## Films with (010) faces: work function and density of states near the Fermi level

We now look at 11 films with (010) faces. Their work function and density of states near the Fermi level, as given below, come from revPBE calculations carried out in GPAW 26.7.0. We take the crystal structures as relaxed earlier with PBE.

| crystal | crystal structure | film | work function (eV) | DOS within 0.2 eV of the Fermi level (states/eV per atom) |
|---|---|---|---|---|
| PdPtSi2(010) | Pmc2_1 | 12.2 Å | 4.70 | 0.44 |
| TiMoGe2(010) | P-6m2 | 9.1 Å | 3.84 | 0.87 |
| YCoC2(010) | Amm2 | 11.3 Å | 3.99 | 0.39 |
| TiAlAs(010) | Fdd2 | 8.9 Å | 3.72 | 0.81 |
| VPt2(010) | Immm | 9.6 Å | 4.64 | 1.20 |
| Zn2CrTe3(010) | Imm2 | 19.8 Å | 4.75 | 0.45 |
| VSi(010) | Amm2 | 10.5 Å | 3.96 | 0.69 |
| TiTa3(010) | Cmmm | 9.3 Å | 4.56 | 1.77 |
| NbIrGe(010) | Pnma | 7.8 Å | 4.47 | 0.84 |
| HfTiSi2(010) | P2_1/m | 3.7 Å | 4.05 | 0.70 |
| TiSi(010) | Cmmm | 10.5 Å | 3.52 | 0.71 |

The density of states near the Fermi level does not follow the work function in any clear way across this table. TiTa3(010) has the highest density of states near the Fermi level of the table, 1.77 states/eV per atom. At the other end is YCoC2(010), with 0.39 states/eV per atom.